The calculations used MACE-MPA-0 in MACE and cover 8 crystals of space group Cm. For each, the table gives the density and transverse speed of sound.

<table>
<tr><th>crystal</th><th>density (g/cm³)</th><th>transverse speed of sound (km/s)</th></tr>
<tr><td>Co8Si7Ge</td><td>6.5</td><td>3.57</td></tr>
<tr><td>Sc3GaIn2N6</td><td>4.9</td><td>3.15</td></tr>
<tr><td>Al6Ga2As7P</td><td>3.8</td><td>3.05</td></tr>
<tr><td>Mg2Zn5CdO8</td><td>5.0</td><td>2.64</td></tr>
<tr><td>Al2Cd3SnO8</td><td>5.9</td><td>2.62</td></tr>
<tr><td>Al3InSbAs3</td><td>4.3</td><td>2.55</td></tr>
<tr><td>BaSrAlGa7</td><td>5.5</td><td>2.17</td></tr>
<tr><td>MgCd2CoO4</td><td>5.3</td><td>2.10</td></tr>
</table>

We find no clear link between the transverse speed of sound and the density in this set.